## The density of states near the Fermi level and maximum zone-centre phonon frequency without LO shift of crystals that contain mercury

We look at the density of states near the Fermi level and maximum zone-centre phonon frequency without LO shift of 10 crystals that contain mercury. The numbers are calculated, not measured. The method is PBEsol, and the program is the unnamed code. Unlike the other columns, the mean atomic mass is not computed. It is taken from the formula.

| crystal | structure | DOS within 0.2 eV of the Fermi level (states/eV per atom) | max. phonon at Γ, no LO shift (cm⁻¹) | mean atomic mass (u) |
|---|---|---|---|---|
| TiHgPt2 | Heusler | 0.684 | 162.1 | 160 |
| HgPb2Te2Se | I4/mmm | 0.218 | 161.3 | 158 |
| AlHg2 | I4/mmm | 0.380 | 178.4 | 143 |
| Cu2HgPbTe4 | I-42m | 0.296 | 178.4 | 131 |
| MnNi2Hg | Heusler | 0.681 | 228.0 | 93 |
| Ti4HgPbC2 | P-6m2 | 0.407 | 630.2 | 78 |
| Cd3HgO4 | Pm-3m | 0.119 | 361.7 | 75 |
| Al3Hg | P-6m2 | 0.347 | 311.9 | 70 |
| ZnHgF3 | R-3c | 0.468 | 475.5 | 65 |
| Mg2ZnHgS4 | P4mm | 0.085 | 300.7 | 55 |

The highest maximum zone-centre phonon frequency without LO shift in the table is that of Ti4HgPbC2. The lowest is that of HgPb2Te2Se. A higher mean atomic mass usually means a lower maximum zone-centre phonon frequency without LO shift in this table. The link is a tendency, not an exact one. Ti4HgPbC2 and Mg2ZnHgS4 do not fit the tendency. Ti4HgPbC2 has a higher mean atomic mass (78 u, against 55 u for Mg2ZnHgS4). Its maximum zone-centre phonon frequency without LO shift is higher all the same (630.2 cm⁻¹, against 300.7 cm⁻¹).